The table lists density, lattice parameter a and band gap for 6 crystals of space group P2_13 that contain oxygen, all computed with r2SCAN in the unnamed plane-wave code.

| crystal | density (g/cm³) | a (Å) | band gap (eV) |
|---|---|---|---|
| PbSeO | 8.563 | 6.1656 | 0.000 |
| ZrTeO | 6.947 | 6.0778 | 1.504 |
| ZrSeO | 6.192 | 5.8455 | 2.368 |
| SnSO | 5.890 | 5.7292 | 0.557 |
| ZrSO | 4.936 | 5.7227 | 2.847 |
| GeSeO | 6.270 | 5.6205 | 0.000 |

The density ranges from 4.936 g/cm³ for ZrSO to 8.563 g/cm³ for PbSeO. A larger band gap usually goes with a lower density. ZrTeO breaks the pattern relative to SnSO, with a larger band gap (1.504 eV vs 0.557 eV) but a higher density (6.947 g/cm³ vs 5.890 g/cm³). For the 3 entries that contain selenium, the density averages 7.008 g/cm³. The remaining ones average 5.924 g/cm³.